**The calculated substitution energy and change in volume per atom of a set of point defects in crystals that contain silicon**

What follows is a set of 13 point defects in crystals that contain silicon, with the substitution energy and change in volume per atom of each worked out by calculation with PBEsol in the unnamed code.

<table>
<tr><th>crystal</th><th>crystal structure</th><th>defect</th><th>substitution energy (eV)</th><th>change in volume (%)</th></tr>
<tr><td>TiSi2</td><td>P6_222</td><td>Zr-doped, cell of 27 atoms</td><td>0.34</td><td>2.105</td></tr>
<tr><td>Mg2Si</td><td>antifluorite</td><td>Sn-doped, cell of 48 atoms</td><td>-0.01</td><td>1.251</td></tr>
<tr><td>ThLaPt4Si4</td><td>Cmmm</td><td>As-doped, cell of 30 atoms</td><td>0.14</td><td>2.170</td></tr>
<tr><td>WMoSi2Ge2</td><td>Amm2</td><td>Zr-doped, cell of 36 atoms</td><td>-0.34</td><td>1.565</td></tr>
<tr><td>Sc5Si3</td><td>P6_3/mcm</td><td>Ti-doped, cell of 48 atoms</td><td>0.19</td><td>-0.850</td></tr>
<tr><td>NiSi2</td><td>fluorite</td><td>W-doped, cell of 48 atoms</td><td>1.86</td><td>1.502</td></tr>
<tr><td>WSi2</td><td>I4/mmm</td><td>Cd-doped, cell of 48 atoms</td><td>4.82</td><td>1.381</td></tr>
<tr><td>Ti3PtSi4</td><td>Pm</td><td>W-doped, cell of 32 atoms</td><td>1.58</td><td>-0.303</td></tr>
<tr><td>UOs2Si2</td><td>I4/mmm</td><td>Sb-doped, cell of 40 atoms</td><td>2.20</td><td>1.530</td></tr>
<tr><td>Si5Ge6Pb</td><td>P3m1</td><td>As-doped, cell of 36 atoms</td><td>-0.02</td><td>0.282</td></tr>
<tr><td>Ni3Si</td><td>Cu3Au type</td><td>Pt-doped, cell of 32 atoms</td><td>0.20</td><td>1.821</td></tr>
<tr><td>Si3Ge3SnC</td><td>Pmm2</td><td>P-doped, cell of 32 atoms</td><td>-1.84</td><td>3.414</td></tr>
<tr><td>SiO2</td><td>C2/c</td><td>Yb-doped, cell of 36 atoms</td><td>3.57</td><td>8.533</td></tr>
</table>

The substitution energy spans the range from -1.84 eV for P-doped Si3Ge3SnC to 4.82 eV for Cd-doped WSi2. As far as this table goes, the change in volume per atom and the substitution energy seem to be unrelated.

These energies are for neutral defects, with atoms exchanged against the pure elements.